Here we look at 14 crystals of space group P2_1/m. Their mean nearest-neighbour distance and density were calculated with r2SCAN, using VASP 6.6.1, and are collected in the table. Keep in mind that the mean atomic mass needs no calculation of this kind, since the formula alone fixes it.

| crystal | mean nearest-neighbour distance (Å) | density (g/cm³) | mean atomic mass (u) |
|---|---|---|---|
| TiIrSi2 | 2.44 | 8.688 | 74.06 |
| Sc3BN4 | 1.88 | 3.647 | 25.21 |
| Sc3GaN4 | 2.20 | 4.925 | 32.58 |
| RuRe3 | 2.67 | 18.901 | 164.93 |
| CaAl2O4 | 1.95 | 3.625 | 22.58 |
| TiMoSi4 | 2.47 | 4.976 | 42.69 |
| WMo3 | 2.63 | 12.155 | 117.92 |
| BaTeO3 | 2.05 | 5.559 | 62.59 |
| Sc3AlN4 | 2.17 | 4.232 | 27.23 |
| LaCN2Cl | 1.85 | 4.441 | 42.88 |
| Si2GeSb4 | 2.64 | 4.478 | 87.98 |
| Sc3InN4 | 2.25 | 5.390 | 38.21 |
| ZrHfSiGe | 2.61 | 8.648 | 92.61 |
| Ba2GeTe2Se2 | 2.70 | 5.199 | 108.63 |

If we order the crystals by mean nearest-neighbour distance, the mean atomic mass mostly increases along the list as well. A case that runs against it is Sc3AlN4, whose mean nearest-neighbour distance of 2.17 Å exceeds the 1.85 Å of LaCN2Cl, while its mean atomic mass of 27.23 u is lower than the value for LaCN2Cl, 42.88 u. In the series Sc3BN4 1.88 Å, Sc3AlN4 2.17 Å, Sc3GaN4 2.20 Å, Sc3InN4 2.25 Å, only one element changes, and the mean nearest-neighbour distance increases every time it is replaced by the next heavier one. Of the crystals in the table, Ba2GeTe2Se2 has the largest mean nearest-neighbour distance, 2.70 Å, and LaCN2Cl the smallest, 1.85 Å. With mean nearest-neighbour distances of 2.67 Å and 2.64 Å, RuRe3 and Si2GeSb4 are close in mean nearest-neighbour distance, but their mean atomic masses (164.93 u and 87.98 u) are not. The calculations say nothing about whether each of these crystals can be made. Some of them exist only on paper so far.